## Transverse speed of sound and longitudinal speed of sound across crystals that contain germanium, calculated values

The transverse speed of sound and longitudinal speed of sound of 9 crystals that contain germanium are tabulated below. I obtained them from calculations with r2SCAN, carried out in GPAW 26.7.0.

| crystal | structure | transverse speed of sound (km/s) | longitudinal speed of sound (km/s) |
|---|---|---|---|
| GeSe2 | I-42d | 1.708 | 2.91 |
| SrGaGeH | P3m1 | 2.945 | 4.72 |
| CoGe | CsCl type | 2.151 | 5.13 |
| Ca2Ge | antifluorite | 3.140 | 5.21 |
| SiGe | rock salt | 2.706 | 5.40 |
| CoSiGe | P4/nmm | 2.903 | 5.92 |
| Mg2Ge | antifluorite | 3.983 | 6.26 |
| SiGe | Pmma | 3.996 | 6.57 |
| Si3Ge | Cmcm | 4.574 | 7.58 |

The data show a positive link between longitudinal speed of sound and transverse speed of sound, although some crystals may not follow it. An example against the trend: SiGe (rock salt) has a higher longitudinal speed of sound than SrGaGeH, 5.40 km/s compared with 4.72 km/s, and still a lower transverse speed of sound, 2.706 km/s compared with 2.945 km/s. The transverse speed of sound ranges from 1.708 km/s for GeSe2 to 4.574 km/s for Si3Ge.